Take 8 crystals of space group Pmmn that contain silicon. Their volume per atom and formation energy, as listed below, were obtained from PBE calculations in the unnamed plane-wave code. The mean atomic mass is given by the composition. The calculations do not produce it.

```
crystal,mean atomic mass (u),volume per atom (Å³),formation energy (eV/atom)
Ta2SiC,100,14.2,-0.3365
Hf2SiC,99,15.8,-0.6526
WSiGe,95,14.5,-0.1155
Zr2SiC,56,16.3,-0.6873
CoRuSi4,45,13.9,-0.3878
NiSi,43,11.7,-0.4539
CoNiSi4,38,13.0,-0.4474
Ti2SiC,34,13.3,-0.5925
```

Now compare the mean atomic mass with the volume per atom. Crystals whose mean atomic mass is higher mostly have a larger volume per atom too. This is a tendency, not a strict rule. Compare Ta2SiC with Zr2SiC. The mean atomic mass is 100 u for Ta2SiC and 56 u for Zr2SiC. The volume per atom is 14.2 Å³ for Ta2SiC and 16.3 Å³ for Zr2SiC. So here the trend breaks, since the volume per atom of Ta2SiC is smaller. Look at the 4 crystals that contain carbon. On average their volume per atom is 14.9 Å³. For the rest it is 13.3 Å³. Zr2SiC has the largest volume per atom here, 16.3 Å³. NiSi has the smallest, 11.7 Å³.

One thing to remember: PBE usually gives slightly larger volumes than measured. The densities then come out slightly low.